The shear modulus, mean nearest-neighbour distance and density of states near the Fermi level given here for 7 elemental crystals were calculated, with LDA as the method and VASP as the code.

| crystal | shear modulus (GPa) | mean nearest-neighbour distance (Å) | DOS within 0.2 eV of the Fermi level (states/eV per atom) |
|---|---|---|---|
| V (bcc) | 24.84 | 2.539 | 1.678 |
| Mn (fcc) | 147.37 | 2.426 | 1.418 |
| Y (fcc) | 27.17 | 3.462 | 1.356 |
| Fe (hcp) | 211.01 | 2.359 | 1.161 |
| Li (fcc) | 5.96 | 3.005 | 0.500 |
| Pb (fcc) | 13.44 | 3.456 | 0.480 |
| Ge (I4_1/amd) | 38.87 | 2.631 | 0.385 |

Of all entries, Fe has the highest shear modulus (211.01 GPa), while Li has the lowest (5.96 GPa). As a rule, the mean nearest-neighbour distance tends to be smaller where the shear modulus is higher. Compare Y and Li: Y has a higher shear modulus, 27.17 GPa against 5.96 GPa, and still its mean nearest-neighbour distance of 3.462 Å is larger than the 3.005 Å of Li.